For 7 crystals that contain tungsten, the formation energy and volume per atom given below were obtained from PBE+D3(BJ) calculations performed with VASP. Only the mean atomic mass is taken directly from the formula rather than from the calculations.

```
crystal           formation energy (eV/atom)  volume per atom (Å³)  mean atomic mass (u)
W4Te5Se3 (Pm)                          -0.19                  23.0                 134.2
WSnS4 (Cm)                             -0.42                  20.1                  71.8
W2Mo2TeSe7 (Pm)                        -0.55                  20.4                 103.3
TaNbW2TeSe7 (Cm)                       -0.62                  21.0                 110.2
VW3Se4S4 (P3m1)                        -0.77                  18.4                  87.2
NbW3Se4S4 (Cm)                         -0.81                  18.9                  90.7
Nb2W2TeSeS6 (Pm)                       -0.90                  19.2                  79.4
```

- Among the crystals considered, W4Te5Se3 has the highest formation energy (-0.19 eV/atom) and Nb2W2TeSeS6 the lowest (-0.90 eV/atom).
- Crystals with a higher formation energy tend to have a larger volume per atom as well.
- One departure from the trend involves WSnS4 and TaNbW2TeSe7: WSnS4 has the higher formation energy of the two (-0.42 eV/atom versus -0.62 eV/atom) but the smaller volume per atom (20.1 Å³ versus 21.0 Å³).